**Crystals of two elements: mean nearest-neighbour distance, bulk modulus and elastic constant C13**

We calculated mean nearest-neighbour distance, bulk modulus and elastic constant C13 for 16 crystals of two elements. The method was PET-OMAD-S. The program was UPET 0.3.1. The results are listed below.

```
crystal  structure  mean nearest-neighbour distance (Å)  bulk modulus (GPa)  C13 (GPa)
MgSe      wurtzite                                2.569               48.76       35.4
HfSe       WC type                                2.694              137.26       96.1
AlCu        P4/mmm                                2.596              116.82       92.3
AgPt         P-3m1                                2.762              181.64      114.2
NbMo3       P4/mmm                                2.730              230.42      152.5
Si5Sn3       P-4m2                                2.513               63.54       48.8
Si13Ge          R3                                2.354               86.34       45.1
HfBe5       P6/mmm                                2.227              117.85       45.3
BaAl2       P4/nmm                                2.965               32.68       21.9
CaGe2    CdI2 type                                2.687               51.76       34.7
Al2Mo    CdI2 type                                2.602              155.39       62.9
Al3Ru2      I4/mmm                                2.535              178.66      122.5
ZrH2        I4/mmm                                2.064              127.82      112.1
SiSn         P-3m1                                2.538               52.56       39.2
Al3Rh        P-6m2                                2.591               98.70       76.3
Si3C         P-4m2                                2.052              128.87       99.0
```

The bulk modulus ranges from 32.68 GPa for BaAl2 to 230.42 GPa for NbMo3. Crystals with a higher bulk modulus mostly have a higher elastic constant C13 as well. Al2Mo and ZrH2 are one exception to this. The bulk modulus of Al2Mo is higher (155.39 GPa against 127.82 GPa). Its elastic constant C13 is lower (62.9 GPa against 112.1 GPa).